## Results for crystals that contain aluminium: elastic constant C44, elastic constant C33 and shear modulus

Below are 10 crystals that contain aluminium with their elastic constant C44, elastic constant C33 and shear modulus. All values come from r2SCAN calculations run in the unnamed code.

```
crystal	C44 (GPa)	C33 (GPa)	shear modulus (GPa)
AlNi2AgTe4 (I-42m)	15.62	68.01	12
AlAs (wurtzite)	35.83	161.07	44
Al6CuW (P4/mmm)	16.92	190.02	31
AlCuAg (P3m1)	34.22	209.61	38
Sc2AlBiO6 (R3)	71.85	220.97	70
Al5RhWMo (P4/mmm)	100.59	259.05	73
Al5CuRuW (P4/mmm)	117.41	293.62	108
Al5W (P6_322)	119.55	316.01	112
AlRh (NiAs type)	59.84	355.00	74
GaAlN2 (P3m1)	106.59	404.78	122
```

The elastic constant C44 mostly follows the shear modulus. A crystal whose shear modulus is higher usually also has a higher elastic constant C44. AlRh and Sc2AlBiO6 break the pattern. AlRh has the higher shear modulus, 74 GPa to 70 GPa, but its elastic constant C44 is lower, 59.84 GPa to 71.85 GPa. The highest elastic constant C44 in the table belongs to Al5W (119.55 GPa), the lowest to AlNi2AgTe4 (15.62 GPa).